### Computed density, mean nearest-neighbour distance and Fermi velocity of crystals that contain scandium

We calculated the density, mean nearest-neighbour distance and Fermi velocity of 13 crystals that contain scandium with PBEsol in CP2K, and the table collects the results. Only the mean atomic mass is taken from the formula. The other values are calculated.

```
crystal            density (g/cm³)  mean atomic mass (u)  mean nearest-neighbour distance (Å)  mean Fermi velocity (×10⁵ m/s)
ScS (rock salt)              3.745                  38.5                               2.5737                           7.751
ScNi (CsCl type)             5.675                  51.8                               2.7007                           5.858
ScPd2Sn (Heusler)            8.907                  94.1                               2.8354                           4.917
ScTe (rock salt)             5.816                  86.3                               2.9097                           5.894
ScAlAs2 (P4/mmm)             4.682                  55.4                               2.6781                           5.874
ScGe (Cmcm)                  5.177                  58.8                               2.6874                           4.546
ScAlP2 (P4/mmm)              3.179                  33.5                               2.5776                           6.065
ScTe (NiAs type)             5.778                  86.3                               2.9173                           3.566
ScAg2 (I4/mmm)               7.927                  86.9                               2.8890                           5.133
ScSe (rock salt)             5.192                  62.0                               2.7062                           6.783
ScVPt2 (Amm2)               12.809                 121.5                               2.6158                           2.651
ScTiPt2 (Amm2)              12.113                 120.7                               2.6602                           2.565
ScAlSb2 (P4/mmm)             5.274                  78.9                               2.8836                           5.433
```

The mean atomic mass and the Fermi velocity tend to move in opposite directions: a higher mean atomic mass usually means a lower Fermi velocity. ScTe (rock salt) and ScGe go against this tendency: ScTe (rock salt) has the higher mean atomic mass (86.3 u against 58.8 u), yet its Fermi velocity, 5.894 ×10⁵ m/s, is higher than that of ScGe, 4.546 ×10⁵ m/s.

A second case of this kind involves ScSe and ScNi. Here ScSe has the higher mean atomic mass (62.0 u versus 51.8 u), and still the Fermi velocity of ScSe, 6.783 ×10⁵ m/s, is higher than that of ScNi, 5.858 ×10⁵ m/s. ScS has the highest Fermi velocity in the table, 7.751 ×10⁵ m/s, and ScTiPt2 the lowest, 2.565 ×10⁵ m/s. Replacing one element by the next one down its group lowers the Fermi velocity each time: ScS 7.751 ×10⁵ m/s, ScSe 6.783 ×10⁵ m/s, ScTe (rock salt) 5.894 ×10⁵ m/s.